# Computed Young's modulus, transverse speed of sound and longitudinal speed of sound of crystals of four elements

For 8 crystals of four elements, the table gives the Young's modulus, transverse speed of sound and longitudinal speed of sound as calculated with PET-OMat-S. The calculations were run in UPET 0.3.1.

| crystal | structure | Young's modulus (GPa) | transverse speed of sound (km/s) | longitudinal speed of sound (km/s) |
|---|---|---|---|---|
| ZnGeSbP | I2_12_12_1 | 76.0 | 2.48 | 4.41 |
| VMoSi2Ge2 | Aem2 | 298.0 | 4.28 | 6.95 |
| Co4NiCu5Pt2 | Pmm2 | 163.9 | 2.32 | 4.73 |
| CuAgSnBi | Pmm2 | 35.3 | 1.18 | 2.93 |
| Nb2Co2CuAg | Pmna | 169.8 | 2.65 | 5.23 |
| Zr2HfWSi4 | Pm | 242.9 | 3.45 | 5.92 |
| Ca6SiGeN2 | Fm-3m | 93.4 | 3.74 | 6.20 |
| K2NaAlP2 | Ibam | 41.0 | 2.87 | 4.79 |

The transverse speed of sound ranges from 1.18 km/s for CuAgSnBi to 4.28 km/s for VMoSi2Ge2. As a rule, a higher longitudinal speed of sound goes with a higher transverse speed of sound in this table, with some exceptions. This does not hold for Co4NiCu5Pt2 and ZnGeSbP. Although Co4NiCu5Pt2 has a higher longitudinal speed of sound, 4.73 km/s against 4.41 km/s, its transverse speed of sound of 2.32 km/s is lower than the 2.48 km/s of ZnGeSbP. For the 3 crystals that contain silicon, the average transverse speed of sound is 3.82 km/s. For all the others it is 2.30 km/s.